Here are 16 crystals that contain titanium, each with its density and formation energy as calculated by PET-OMat-S. The calculations were run in UPET 0.3.1.

| crystal | density (g/cm³) | formation energy (eV/atom) |
|---|---|---|
| Ti4Al2CN (P-3m1) | 4.129 | −0.9665 |
| TiAlPt (P6_3/mmc) | 9.654 | −0.9236 |
| Ti2CN (R3m) | 3.996 | −0.8808 |
| TiWCN (P3m1) | 10.380 | −0.7387 |
| HfTiCo4Si4 (Cmmm) | 7.267 | −0.6830 |
| TiPd (P4/nmm) | 8.004 | −0.5272 |
| Hf3Ti4NbSi8 (Pmm2) | 6.732 | −0.4648 |
| ZrTiVSi6 (P2) | 4.545 | −0.4640 |
| TiVSi3Ge (C222) | 5.070 | −0.4378 |
| BaTiAl4Au4 (P4mm) | 8.688 | −0.4168 |
| TiNbAl2Ru4 (Pmm2) | 8.364 | −0.3818 |
| Y3Ti5CdSi6 (P31m) | 4.115 | −0.3791 |
| TiMoSi2Ge2 (F222) | 6.477 | −0.3776 |
| TiTaSiGe (Pmm2) | 8.498 | −0.3187 |
| TiCo6W (P4/mmm) | 10.579 | −0.1815 |
| Ti2Ta3Sn2C3 (P3m1) | 8.444 | 0.4313 |

The highest density belongs to TiCo6W (10.579 g/cm³), while Ti2CN has the lowest (3.996 g/cm³). There is no evident pattern connecting the formation energy with the density among these crystals.